### Results for point defects in crystals that contain zirconium: maximum shift of a host atom and density of states near the Fermi level

The values of maximum shift of a host atom and density of states near the Fermi level shown here for 9 point defects in crystals that contain zirconium were obtained from calculations with PBEsol, run in VASP 6.6.1.

```
crystal	crystal structure	defect	max. shift of a host atom (Å)	DOS within 0.4 eV of the Fermi level (states/eV per atom)
Zr3Hf	P-6m2	Zr-on-Hf antisite, cell of 36 atoms	0.011	1.04
ZrHfN2	I4_1/amd	Zr-on-Hf antisite, cell of 32 atoms	0.036	0.31
Zr2TiPtSi4	Pm	Zr-on-Ti antisite, cell of 32 atoms	0.082	0.50
ScZrCo4	F-43m	Sc-on-Co antisite, cell of 24 atoms	0.109	1.19
ZrTiNbN3	I4mm	Nb vacancy, cell of 29 atoms	0.123	0.32
ZrHfAl4C5	R3m	C vacancy (site 1 of 5), cell of 32 atoms	0.155	0.16
ZrP2	Pnma	Zr vacancy, cell of 23 atoms	0.243	0.27
ZrTe	WC type	Te-on-Zr antisite, cell of 36 atoms	0.407	0.35
ZrTi3P2Te4	–	Ti vacancy (site 3 of 3), sheet, cell of 19 atoms	0.635	0.54
```

Sorting the crystals by density of states near the Fermi level does not bring any clear order into their maximum shifts of a host atom. Among these crystals, the Sc-on-Co antisite in ScZrCo4 has the highest density of states near the Fermi level, 1.19 states/eV per atom, and the C vacancy in ZrHfAl4C5 has the lowest, 0.16 states/eV per atom.